The table lists the lattice parameter a, minimum direct gap and density of 15 crystals of space group I-4 that contain sulfur, calculated with LDA in GPAW 26.7.0. The column for the mean atomic mass is derived from the chemical formula of each crystal.

```
crystal	a (Å)	minimum direct gap (eV)	density (g/cm³)	mean atomic mass (u)
ZnAlInS4	5.20	2.16	3.811	48
LiIn2AgS4	5.67	1.18	4.402	59
AgAuHgSiS4	5.52	0.16	6.530	83
Ga2HgS4	5.44	1.60	5.145	67
ZnAg2GeS4	5.56	0.79	4.966	60
ZnAlBS4	5.24	2.93	3.087	33
BeSO4	4.42	7.35	2.588	18
MgSO4	5.13	5.63	2.022	20
ZnAlGaS4	5.19	2.79	3.487	41
LiAl2AgS4	5.52	2.89	3.156	37
YInAg2S4	5.67	1.34	4.770	68
ZnAlBiS4	5.24	1.78	4.442	61
ZnGa2S4	5.20	2.28	3.985	48
Al2HgS4	5.43	2.21	4.247	55
SiGeS4	5.38	2.43	2.958	38
```

The average lattice parameter a differs between the 5 crystals that contain silver (5.59 Å) and the rest of the table (5.19 Å). In general, a larger minimum direct gap goes with a smaller lattice parameter a in this table, although the relation does not hold for every pair. Against this tendency, the lattice parameter a of LiAl2AgS4 (5.52 Å) is larger than that of ZnAlInS4 (5.20 Å), even though the minimum direct gap of LiAl2AgS4 (2.89 eV) is larger than that of ZnAlInS4 (2.16 eV).